# Crystals that contain tungsten: calculated formation energy, mean nearest-neighbour distance and density

For 15 crystals that contain tungsten, the formation energy, mean nearest-neighbour distance and density were calculated with r2SCAN+rVV10. The program used was the unnamed code. The table below shows the results. The mean atomic mass in the table is not a result of the calculations. It follows directly from the chemical formula.

| crystal | structure | mean atomic mass (u) | formation energy (eV/atom) | mean nearest-neighbour distance (Å) | density (g/cm³) |
|---|---|---|---|---|---|
| W2N | P-31m | 127 | −0.09 | 2.06 | 17.345 |
| AlRh2W | P4/mmm | 104 | −0.64 | 2.60 | 12.549 |
| Co4W | I4/m | 84 | 0.11 | 2.44 | 12.170 |
| Cu4W | I4/m | 88 | 0.40 | 2.48 | 11.864 |
| VWB4 | Pmma | 46 | −0.42 | 1.93 | 9.327 |
| Re2WTe2Se2S2 | P3m1 | 115 | −0.25 | 2.54 | 8.976 |
| WMoSe4 | P3m1 | 99 | −0.42 | 2.54 | 8.102 |
| TaNbW2Se4S4 | P-6m2 | 90 | −0.95 | 2.50 | 7.483 |
| WMo2Te2Se2S2 | P3m1 | 95 | −0.62 | 2.55 | 7.190 |
| WO3 | P4/nmm | 58 | −2.32 | 1.82 | 6.956 |
| WMoTeS3 | P2_1/m | 84 | −0.80 | 2.45 | 6.906 |
| Nb2WMoSe6S2 | Pm | 84 | −0.91 | 2.50 | 6.673 |
| WO3 | P6/mmm | 58 | −2.27 | 1.90 | 6.476 |
| CrW2MoO12 | Cm | 44 | −2.03 | 1.73 | 6.098 |
| TiV2WO10 | Pmn2_1 | 35 | −2.50 | 1.74 | 3.811 |

The highest density in the table belongs to W2N (17.345 g/cm³), and the lowest to TiV2WO10 (3.811 g/cm³). Crystals with a higher formation energy mostly have a higher density as well. This is a tendency, not a strict rule. The tendency does not hold for Re2WTe2Se2S2 and AlRh2W. For Re2WTe2Se2S2, the formation energy is −0.25 eV/atom and the density is 8.976 g/cm³. For AlRh2W, they are −0.64 eV/atom and 12.549 g/cm³. So Re2WTe2Se2S2 has the higher formation energy but the lower density. The 4 crystals that contain oxygen have a mean density of 5.835 g/cm³. The mean for the other crystals is 9.871 g/cm³.